This table lists maximum zone-centre phonon frequency without LO shift and formation energy for 18 crystals of space group Amm2 that contain sulfur, all calculated with PET-OMat-S in UPET.

| crystal | max. phonon at Γ, no LO shift (cm⁻¹) | formation energy (eV/atom) |
|---|---|---|
| Cu3CS | 572.2 | 0.512 |
| AuBiS2 | 222.8 | -0.040 |
| Ta2SiS | 467.3 | -0.151 |
| Ga2In6Te7S | 277.4 | -0.320 |
| TaCuS3 | 385.9 | -0.426 |
| Cd2Pb2TeSeS2 | 235.1 | -0.448 |
| Cd3NiS4 | 295.7 | -0.450 |
| Cd3CoS4 | 296.4 | -0.471 |
| Zn2Cd2TeSeS2 | 253.3 | -0.602 |
| TaNbS5 | 389.7 | -0.603 |
| LiBiS2 | 362.8 | -0.616 |
| Ta2SN | 654.0 | -0.617 |
| MnCd3S4 | 283.4 | -0.624 |
| Na5LiS6 | 466.8 | -0.835 |
| Mg2Cd2TeSeS2 | 329.5 | -0.886 |
| MgZn2CdS4 | 331.4 | -0.910 |
| ZrTiPb2S6 | 383.4 | -0.937 |
| HfTiPb2S6 | 389.5 | -0.942 |

As far as this table goes, formation energy and maximum zone-centre phonon frequency without LO shift look unrelated.